The table lists the lattice parameter a, elastic constant C11 and density of 7 crystals of space group I-4, calculated with SevenNet-0+D3(BJ) in SevenNet.

<table>
<tr><th>crystal</th><th>a (Å)</th><th>C11 (GPa)</th><th>density (g/cm³)</th></tr>
<tr><td>ZrHfGe2O8</td><td>4.89</td><td>379</td><td>7.15</td></tr>
<tr><td>ZrHfSiGeO8</td><td>4.82</td><td>390</td><td>6.78</td></tr>
<tr><td>ZrHfTiGeO8</td><td>4.92</td><td>353</td><td>6.75</td></tr>
<tr><td>In2HgS4</td><td>5.67</td><td>39</td><td>5.20</td></tr>
<tr><td>Li2GePbTe4</td><td>6.31</td><td>27</td><td>5.09</td></tr>
<tr><td>YNbSi2O8</td><td>4.76</td><td>329</td><td>5.02</td></tr>
<tr><td>BSbO4</td><td>4.73</td><td>66</td><td>4.07</td></tr>
</table>

Highest value of elastic constant C11: ZrHfSiGeO8, 390 GPa. Lowest value: Li2GePbTe4, 27 GPa. Crystals with a higher density mostly have a higher elastic constant C11 as well.

In2HgS4 and YNbSi2O8 run against this tendency. In2HgS4 has the higher density, 5.20 g/cm³ against 5.02 g/cm³, but its elastic constant C11, 39 GPa, is lower than the 329 GPa of YNbSi2O8. The density is almost equal for Li2GePbTe4 and YNbSi2O8, at 5.09 g/cm³ and 5.02 g/cm³. Their elastic constant C11 differs clearly: 27 GPa against 329 GPa. Of the crystals in the table, 3 contain zirconium. Their mean elastic constant C11 is 374 GPa, against 115 GPa for the remaining ones.

The calculations leave open whether each of these crystals can be made. Some have so far only been described on paper.